### Calculated volume per atom and formation energy for crystals of space group Cm

The table below lists the volume per atom and formation energy of 7 crystals of space group Cm, as calculated with PBEsol in CP2K 2026.2.

```
crystal        volume per atom (Å³)  formation energy (eV/atom)
Sc3AlO6                       11.20                       -3.40
CoNiGeS4                      16.51                       -0.43
TaNb2VS10                     23.26                       -0.62
Li2GeSe3                      23.76                       -0.63
Ge3Sn2Te2Se2S                 26.40                       -0.30
ZnCd3TeSe2S                   27.76                       -0.52
Al4In2Sb4AsP                  29.02                       -0.12
```

- On the whole, the crystals with the higher formation energy are also those with the larger volume per atom.
- CoNiGeS4 and Li2GeSe3 form an exception: with formation energy values of -0.43 eV/atom and -0.63 eV/atom, the volume per atom of CoNiGeS4 (16.51 Å³) is smaller than that of Li2GeSe3 (23.76 Å³).
- For the 3 crystals that contain selenium, the volume per atom averages 25.97 Å³, against 20.00 Å³ for the other crystals.